# Calculated electron affinity and band gap for films with (001) faces

For 19 films with (001) faces, the electron affinity and band gap given below were calculated with WC using SIESTA.

| crystal | crystal structure | film | electron affinity (eV) | band gap (eV) |
|---|---|---|---|---|
| GeSnO4(001) | – | 8 Å, O at the surface | 6.4 | 0.8 |
| SnO2(001) | rutile | 8.0 Å | 6.1 | 0.3 |
| CrO2(001) | P4_2/mnm | 5.8 Å | 5.5 | 0.6 |
| Mg2PbSe3(001) | – | 9 Å, Mg at the surface | 4.7 | 0.3 |
| WPbO4(001) | I4_1/a | 11.9 Å | 4.1 | 2.9 |
| CdSb(001) | Pbca | 17.1 Å | 4.0 | 0.4 |
| Si(001) | diamond | 9.5 Å, H-capped | 3.9 | 1.2 |
| PbTe(001) | rock salt | 9.7 Å | 3.8 | 0.9 |
| PbSe(001) | – | 9 Å, Pb at the surface | 3.7 | 0.8 |
| CO2(001) | P4_12_12 | 9.9 Å | 3.6 | 5.2 |
| PbS(001) | rock salt | 18.0 Å | 3.5 | 1.0 |
| Mg3Ge2O5(001) | – | 10 Å, Ge at the surface | 3.0 | 2.0 |
| LaNbO4(001) | I4_1/a | 8.6 Å | 3.0 | 3.7 |
| Sr2PbSe3(001) | – | 9 Å, Sr at the surface | 2.8 | 1.3 |
| LiAlO2(001) | P4_12_12 | 9.4 Å | 2.6 | 3.7 |
| Ba2PbSe3(001) | – | 9 Å, Ba at the surface | 2.4 | 1.3 |
| MgO(001) | – | 10 Å, Mg at the surface | 1.1 | 4.0 |
| Ba2SnO4(001) | I4/mmm | 20.2 Å | 1.0 | 2.4 |
| BaO(001) | rock salt | 13.7 Å | 0.5 | 2.0 |

The largest electron affinity belongs to GeSnO4(001), at 6.4 eV. The smallest belongs to BaO(001), at 0.5 eV. The electron affinity and the band gap tend to move in opposite directions: a larger electron affinity usually means a smaller band gap. CO2(001) and BaO(001) go against this tendency: CO2(001) has the larger electron affinity (3.6 eV against 0.5 eV), yet its band gap, 5.2 eV, is larger than that of BaO(001), 2.0 eV. Of the crystals listed, 3 contain barium. Their mean electron affinity is 1.3 eV, compared with 3.9 eV for the others.